## Minimum direct gap and effective electron mass of crystals of space group P4/mmm

Here we collect 6 crystals of space group P4/mmm together with their minimum direct gap and effective electron mass. Every value was calculated with LDA, using GPAW. Before these calculations, the structures were relaxed with a different method, r2SCAN.

```
crystal    minimum direct gap (eV)  electron mass (mₑ)
RbNaF2                       4.706                 0.5
Li2IBr                       4.152                 0.3
K2IBr                        3.650                 0.3
Ba2ZrSnO6                    2.506                 0.3
ZrTiPb2O6                    2.156                 0.3
Sr2HfPbO6                    1.287                 0.2
```

In most of the table, the minimum direct gap grows with the effective electron mass, so that a larger effective electron mass tends to come with a larger minimum direct gap. Whether all of these crystals can be made is not something these calculations reveal. Some exist only on paper.